The table holds calculated volume per atom and density. It covers 11 crystals of space group R-3m. The calculations used GFN1-xTB in tblite 0.8.0. The mean atomic mass is not a calculated result. It follows from the formula.

```
crystal   mean atomic mass (u)  volume per atom (Å³)  density (g/cm³)
C                         12.0                 8.606            2.318
Ti4C3N                    30.2                 9.665            5.187
V5CN4                     32.3                 8.401            6.380
BAs                       42.9                13.460            5.288
Si4Sn                     46.2                23.684            3.240
HfTi3N4                   47.3                 9.425            8.328
AlAs                      51.0                23.538            3.595
GaAlAs2                   61.6                18.065            5.666
SiGe2Sn                   73.0                25.608            4.735
In4AsP3                   78.4                19.837            6.562
CuAg3Br4                  88.3                23.710            6.187
```

The volume per atom ranges from 8.401 Å³ for V5CN4 to 25.608 Å³ for SiGe2Sn. As a rule, the mean atomic mass is higher where the volume per atom is larger. The rule is not strict. Not every pair fits. For Si4Sn the volume per atom is 23.684 Å³ and the mean atomic mass is 46.2 u. For GaAlAs2 they are 18.065 Å³ and 61.6 u. The mean atomic mass of Si4Sn is lower, although its volume per atom is larger.